In this table, 11 films that contain phosphorus appear with their ionisation energy, minimum direct gap and electron affinity. None of the numbers were measured. All were calculated with HSE06+D3(BJ) in VASP. The geometries come from an earlier relaxation with PBEsol.

```
crystal         crystal structure    film  ionisation energy (eV)  minimum direct gap (eV)  electron affinity (eV)
Al2PN(11-20)                 P3m1   3.5 Å                   6.377                      3.7                    2.80
BP(10-10)                wurtzite   5.5 Å                   5.943                      2.5                    4.24
AlGaSbP(11-20)               P3m1   4.1 Å                   5.888                      2.4                    3.62
AlGaPN(11-20)                P3m1   5.2 Å                   5.938                      2.2                    3.96
AlB3As2P2(010)                 Cm   3.4 Å                   5.919                      2.1                    3.85
Al5Sb2P3(100)               I-4m2   4.1 Å                   5.413                      1.9                    3.49
In3SbP2(100)                I-4m2   4.3 Å                   5.103                      1.8                    3.31
AlTlAsP(11-20)               P3m1   8.2 Å                   5.484                      1.7                    3.94
Na3AlP2(001)                 Ibam   4.5 Å                   3.244                      1.6                    1.94
GaInSbP(11-20)                R3m   6.4 Å                   5.253                      1.1                    4.43
In3Sb2P(010)                 Imm2  13.4 Å                   4.938                      1.0                    3.89
```

At the top end of the ionisation energy range stands Al2PN(11-20) with 6.377 eV. The bottom end is Na3AlP2(001) with 3.244 eV. Sorting by minimum direct gap brings out a trend: the ionisation energy is mostly higher where the minimum direct gap is larger, even if not in every case. Against this tendency, AlGaSbP(11-20) has a larger minimum direct gap than AlGaPN(11-20) (2.4 eV against 2.2 eV) but a lower ionisation energy (5.888 eV against 5.938 eV).